### Calculated volume per atom, Young's modulus, lattice parameter c and longitudinal speed of sound of crystals with the wurtzite structure

The table below holds the volume per atom, Young's modulus, lattice parameter c and longitudinal speed of sound of 10 crystals with the wurtzite structure, obtained from SevenNet-l3i5 calculations performed in SevenNet.

| crystal | volume per atom (Å³) | Young's modulus (GPa) | c (Å) | longitudinal speed of sound (km/s) |
|---|---|---|---|---|
| BN | 6.0 | 670 | 4.2224 | 14.7 |
| AlN | 10.6 | 289 | 5.0115 | 10.5 |
| GaN | 11.7 | 241 | 5.2425 | 7.1 |
| WN | 11.9 | 204 | 6.4623 | 5.3 |
| InN | 16.1 | 134 | 5.7882 | 5.4 |
| AlP | 20.9 | 106 | 6.3723 | 7.8 |
| SiGe | 21.9 | 98 | 6.4854 | 5.7 |
| InAs | 29.5 | 56 | 7.1245 | 3.8 |
| ZnTe | 29.7 | 49 | 7.1782 | 3.6 |
| InSb | 36.6 | 31 | 7.6860 | 3.1 |

The Young's modulus and the volume per atom put all crystals in strictly opposite orders. BN has the highest Young's modulus in the table at 670 GPa, while InSb has the lowest at 31 GPa. A mean Young's modulus of 308 GPa is found for the 5 crystals that contain nitrogen, against 68 GPa for all others. The Young's modulus drops steadily as one element descends its group: BN 670 GPa, AlN 289 GPa, GaN 241 GPa, InN 134 GPa.